Computed values of maximum atomic spin moment and gap between filled and empty levels for point defects in crystals that contain oxygen

The following values of maximum atomic spin moment and gap between filled and empty levels were obtained from HSE06 calculations in VASP for 16 point defects in crystals that contain oxygen. All calculations use crystal structures that had previously been relaxed with r2SCAN.

| crystal | crystal structure | defect | max. spin moment of an atom (μB) | gap between filled and empty levels (eV) |
|---|---|---|---|---|
| LaAlO3 | R-3c | Ti-doped, cell of 40 atoms | 0.9 | 3.0 |
| GeNi2O4 | spinel | Li-doped, cell of 28 atoms | 1.7 | 0.0 |
| PbO2 | Pa-3 | Al-doped, cell of 48 atoms | 0.5 | 0.1 |
| YAlO3 | Pnma | Ge-doped, cell of 40 atoms | 0.4 | 1.4 |
| Ni2SiO4 | spinel | P-doped, cell of 56 atoms | 1.7 | 0.0 |
| BaZrO3 | I4/mcm | V-doped, cell of 40 atoms | 1.0 | 3.1 |
| LiNbO3 | R3c | Zn-doped, cell of 40 atoms | 0.7 | 2.2 |
| CsIO3 | R3m | P-doped, cell of 45 atoms | 0.4 | 1.7 |
| SnO2 | rutile | 6.25% As | 0.4 | 0.9 |
| YAl3B4O12 | R32 | Zn-doped, cell of 40 atoms | 0.2 | 0.4 |
| CaWO4 | I4_1/a | Nb-doped, cell of 24 atoms | 0.3 | 0.5 |
| Ta2O5 | Pmmn | 6.25% Al | 0.8 | 0.0 |
| CaO | rock salt | Si-doped, cell of 32 atoms | 0.5 | 0.0 |
| SiO2 | P3_221 | 16.7% Au | 0.3 | 1.3 |
| La2MgCoO6 | R-3 | Ir-doped, cell of 40 atoms | 1.5 | 0.0 |
| MgZnO2 | P3m1 | Ni-doped, cell of 36 atoms | 1.7 | 2.2 |

The gap between filled and empty levels and the maximum atomic spin moment show no clear relation in this table.